### Calculated maximum zone-centre phonon frequency without LO shift, longitudinal speed of sound, shear modulus and transverse speed of sound for a set of crystals of three elements

Tabulated are calculated maximum zone-centre phonon frequency without LO shift, longitudinal speed of sound, shear modulus and transverse speed of sound (PBEsol, VASP) for 12 crystals of three elements.

| crystal | structure | max. phonon at Γ, no LO shift (cm⁻¹) | longitudinal speed of sound (km/s) | shear modulus (GPa) | transverse speed of sound (km/s) |
|---|---|---|---|---|---|
| ZnHg2S3 | I-4m2 | 288.65 | 3.712 | 20.2 | 1.7 |
| BaSrF4 | P4/mmm | 337.23 | 4.752 | 29.4 | 2.5 |
| Li2InNi | F-43m | 414.27 | 4.369 | 29.5 | 2.3 |
| LaGa3Pt | I4mm | 224.66 | 4.048 | 38.2 | 2.0 |
| Al5As4P | Imm2 | 419.64 | 6.121 | 40.7 | 3.4 |
| KYO2 | R-3m | 469.69 | 6.159 | 54.0 | 3.6 |
| ZrTiS2 | P4mm | 356.48 | 6.165 | 56.6 | 3.3 |
| Sc3BiO6 | R3 | 641.33 | 6.520 | 68.2 | 3.4 |
| Al3Ni2Ru | Cmmm | 399.30 | 6.574 | 78.2 | 3.4 |
| NiRuSi2 | P2_1 | 440.08 | 7.047 | 104.8 | 3.7 |
| NbWC | P4/nmm | 717.46 | 6.390 | 158.6 | 3.6 |
| ZrTaC2 | P4/mmm | 639.36 | 7.353 | 207.9 | 4.5 |

A higher transverse speed of sound tends to go with a higher maximum zone-centre phonon frequency without LO shift. Compared with Sc3BiO6, NiRuSi2 has a higher transverse speed of sound, 3.7 km/s against 3.4 km/s, but a lower maximum zone-centre phonon frequency without LO shift, 440.08 cm⁻¹ against 641.33 cm⁻¹. Among these crystals, NbWC shows the highest maximum zone-centre phonon frequency without LO shift and LaGa3Pt the lowest, with 717.46 cm⁻¹ and 224.66 cm⁻¹.